Overview of the calculated formation energy, density, mean nearest-neighbour distance and band gap of crystals of space group P1

Calculations with PBE, carried out in CP2K, provided the formation energy, density, mean nearest-neighbour distance and band gap of the 17 crystals of space group P1 given in the table. With PBE, band gaps are generally underestimated relative to measured values.

| crystal | formation energy (eV/atom) | density (g/cm³) | mean nearest-neighbour distance (Å) | band gap (eV) |
|---|---|---|---|---|
| Si5Ge3 | 0.187 | 3.8 | 2.39 | 0.0 |
| HfSnSe2S2 | −0.748 | 6.3 | 2.63 | 0.0 |
| HfW3Se8 | −0.244 | 9.2 | 2.55 | 0.0 |
| TaNb3P4 | −1.038 | 7.5 | 2.54 | 0.0 |
| Hf2Sn2SeS7 | −0.811 | 5.8 | 2.59 | 0.2 |
| GeSnTeSe | −0.246 | 5.5 | 2.76 | 0.2 |
| Zr3HfSe8 | −1.259 | 6.2 | 2.68 | 0.4 |
| PtSi3P2 | −0.425 | 5.4 | 2.30 | 0.5 |
| Al3Ga2InAs6 | −0.408 | 4.4 | 2.50 | 0.7 |
| Bi6Sb2AsPCl2O8 | −0.864 | 7.6 | 2.39 | 0.8 |
| Ge2SnS2O4 | −0.980 | 3.9 | 1.90 | 1.5 |
| Si2GePbN4O2 | −0.735 | 4.9 | 1.75 | 1.6 |
| CdSiGeSnO7 | −1.746 | 5.2 | 1.78 | 1.9 |
| Si3GeSeN4O | −0.966 | 3.8 | 1.78 | 3.4 |
| Li2Al2SiGe3O12 | −2.186 | 3.9 | 1.77 | 3.5 |
| CsSrCl3 | −2.323 | 2.9 | 3.09 | 5.0 |
| SiO2 | −2.675 | 1.9 | 1.63 | 6.2 |

The 7 crystals that contain oxygen have a mean band gap of 2.7 eV, whereas the mean for the remaining crystals is 0.7 eV. In general, a larger band gap is accompanied by a lower formation energy. An exception to this trend is Al3Ga2InAs6: its band gap is larger than that of TaNb3P4 (0.7 eV vs 0.0 eV), yet its formation energy is higher (−0.408 eV/atom vs −1.038 eV/atom).